Results for crystals of space group P-3m1: basal-plane lattice thermal conductivity at 300 K and minimum optical phonon frequency

The values below were calculated, not measured. They cover basal-plane lattice thermal conductivity at 300 K and minimum optical phonon frequency for 9 crystals of space group P-3m1 and were obtained with PET-MAD-S 1.6 in UPET.

```
crystal     basal-plane lattice thermal conductivity at 300 K (W/(m K))  min. optical phonon at Γ (cm⁻¹)
AlGaAg2O4                                                          27.6                            38.69
Lu2InN3                                                            19.8                            88.57
Sc2InN3                                                            14.5                           134.28
CaZn2N2                                                            10.7                           154.06
GaInAg2O4                                                          10.3                            26.03
CaZn2P2                                                             7.0                            93.26
Ba3TiSn2O9                                                          6.8                           100.79
CaMg2Bi2                                                            3.8                            57.54
Mg3Sb2                                                              1.3                            78.12
```

Across these crystals, the basal-plane lattice thermal conductivity at 300 K showed no clear dependence on the minimum optical phonon frequency. In basal-plane lattice thermal conductivity at 300 K, the table spanned 1.3 W/(m K) (Mg3Sb2) to 27.6 W/(m K) (AlGaAg2O4).